The following values of defect formation energy and maximum shift of a host atom were calculated for 17 point defects in crystals that contain carbon with PET-OMat-S, using UPET.

```
crystal    crystal structure                                                                              defect  defect formation energy (eV)  max. shift of a host atom (Å)
TiAlC2                  R-3m                                                 Ti-on-Al antisite, cell of 28 atoms                          −2.8                           0.02
HfTa2C3                P-3m1                                                 Ta-on-Hf antisite, cell of 48 atoms                           0.9                           0.03
TiTaCN                   R3m                                                   N-on-C antisite, cell of 28 atoms                          −1.1                           0.05
Ta2Nb4C3                  Cm                                          Nb vacancy (site 3 of 4), cell of 26 atoms                           4.3                           0.08
TaNbC2                 P-6m2                                                        Nb vacancy, cell of 31 atoms                           3.9                           0.08
WMoC2                   Pmm2                                                        Mo vacancy, cell of 31 atoms                           5.5                           0.09
ZrHfC2                P4/nmm                                 C vacancy (next to 1 Hf and 5 Zr), cell of 31 atoms                           1.3                           0.09
Zr4CN3                P4/mmm  N vacancy (site 2 of 2), +2.4% biaxial strain in the (001) plane, cell of 31 atoms                           3.4                           0.09
TiWMoC2                  R3m                                  C vacancy (next to 3 Mo and 3 W), cell of 34 atoms                          −0.5                           0.09
Hf3Nb2CN4               R-3m                                                        Nb vacancy, cell of 39 atoms                           2.0                           0.16
SiC                     P3m1                                                   Si interstitial, cell of 41 atoms                           8.2                           0.19
Si4SnC5                  R3m                                   Sn-on-Si antisite (site 3 of 4), cell of 40 atoms                           2.6                           0.21
Si2CO6                    C2                                                        Si vacancy, cell of 35 atoms                          14.2                           0.40
Mn3W3C                 Fd-3m                                                    C interstitial, cell of 29 atoms                           1.5                           0.51
Si7C                      Cm                                          Si vacancy (site 3 of 7), cell of 31 atoms                           2.7                           0.62
Si7Ge4C3                 R3m                                           C vacancy (site 2 of 3), cell of 41 atoms                          −1.0                           1.26
Si2GeC                 P-4m2                                                    H interstitial, cell of 33 atoms                           0.6                           1.29
```

The H interstitial in Si2GeC shows the largest maximum shift of a host atom, 1.29 Å, while the Ti-on-Al antisite in TiAlC2 shows the smallest maximum shift of a host atom, 0.02 Å. No consistent relation between the maximum shift of a host atom and the defect formation energy is apparent here. The 6 crystals that contain silicon have a mean maximum shift of a host atom of 0.66 Å, the others one of 0.12 Å. Neutral defects are assumed throughout. The reference for exchanged atoms is the pure elements.